# Crystals of three elements and their shear modulus, longitudinal speed of sound and elastic constant C13

The table below lists the shear modulus, longitudinal speed of sound and elastic constant C13 of 11 crystals of three elements, as calculated with MACE-MPA-0 in MACE 0.3.16. Mean atomic masses are fixed by the chemical formula and therefore require no calculation.

```
crystal   structure  shear modulus (GPa)  longitudinal speed of sound (km/s)  C13 (GPa)  mean atomic mass (u)
TaNbMo         P3m1                   55                               5.085     209.48                   123
LuGaGe        P-6m2                   32                               3.632      50.28                   106
Hf3C2N        P-3m1                  191                               6.370     142.64                    96
WSiGe          I4mm                  150                               6.149     107.17                    95
AgBiO2         R-3m                   17                               3.588      60.21                    87
HfHgO3          R32                   27                               2.998     -14.18                    85
Li2SnPb      P4/mmm                   14                               2.767      25.46                    85
AlInAs2         R3m                   25                               4.564      37.11                    73
Ru4Si3C          R3                   74                               5.607      72.06                    63
GaInP2         P3m1                   32                               5.072      38.85                    62
Hf3Si3N8       R-3m                  139                               7.417     144.75                    52
```

A higher shear modulus is usually accompanied by a higher longitudinal speed of sound in this table. An exception is LuGaGe compared with AlInAs2. Its shear modulus is higher: 32 GPa versus 25 GPa. Its longitudinal speed of sound is lower: 3.632 km/s versus 4.564 km/s.